**Ionisation energy and minimum direct gap of films that contain oxygen**

The table below gives the ionisation energy and minimum direct gap of 6 films that contain oxygen. All values come from HSEsol calculations carried out in the unnamed plane-wave code. All structures enter these calculations after a prior relaxation with HSE06.

| crystal | crystal structure | film | ionisation energy (eV) | minimum direct gap (eV) |
|---|---|---|---|---|
| YTaO4(110) | C2/c | 4.7 Å | 7.42 | 5.858 |
| ZnGeO3(001) | Pnma | 5.0 Å | 7.64 | 3.402 |
| ScHfTaO6(100) | P4_2nm | 9.6 Å | 8.89 | 5.262 |
| SnPb3O6(11-20) | R-3 | 11.9 Å | 5.83 | 1.919 |
| Sr2ScBiO6(11-20) | R-3 | 5.8 Å | 6.39 | 3.062 |
| ZrGe2O6(10-10) | P-31m | 12.7 Å | 8.30 | 4.642 |

- Among these crystals, YTaO4(110) has the largest minimum direct gap, 5.858 eV, and SnPb3O6(11-20) the smallest, 1.919 eV.
- The table shows a general tendency for the minimum direct gap to rise as the ionisation energy rises.
- Compare ZrGe2O6(10-10) with YTaO4(110). The ionisation energy of ZrGe2O6(10-10) is higher (8.30 eV against 7.42 eV), while its minimum direct gap is smaller (4.642 eV against 5.858 eV).